For 9 crystals that contain boron, the maximum zone-centre phonon frequency without LO shift, formation energy and mean nearest-neighbour distance were calculated with PET-OMAD-S, using UPET, and the results are collected in the following table.

```
crystal	structure	max. phonon at Γ, no LO shift (cm⁻¹)	formation energy (eV/atom)	mean nearest-neighbour distance (Å)
In3B3Sb5As	P3m1	612	0.2853	2.47
Ga3B2Sb2P3	R3m	688	0.0198	2.24
B5SbP6	Cm	837	-0.1131	1.98
MoB4	Immm	837	-0.2006	1.87
Al2In2BN5	I-4m2	894	-0.5547	1.91
Ga2B2PN3	Amm2	911	-0.2350	1.75
GaBN2	P-4m2	920	-0.6653	1.70
ScAlB2N4	R3m	1111	-0.9702	1.68
Al3B3AsN5	Amm2	1345	-0.4092	1.64
```

Within this set, the highest formation energy belongs to In3B3Sb5As (0.2853 eV/atom), while the lowest formation energy is found for ScAlB2N4 (-0.9702 eV/atom). As a rule, though with some exceptions, the crystals with a higher formation energy are those with a lower maximum zone-centre phonon frequency without LO shift.

One departure concerns Al3B3AsN5 and GaBN2. With a formation energy of -0.4092 eV/atom, Al3B3AsN5 exceeds GaBN2 (-0.6653 eV/atom), while its maximum zone-centre phonon frequency without LO shift, at 1345 cm⁻¹, is higher than that of GaBN2, at 920 cm⁻¹. The 3 crystals that contain antimony have a mean formation energy of 0.0640 eV/atom, compared with -0.5058 eV/atom for the remainder. It should be borne in mind that such calculations cannot show whether every one of these crystals can be synthesised. Some are known only on paper.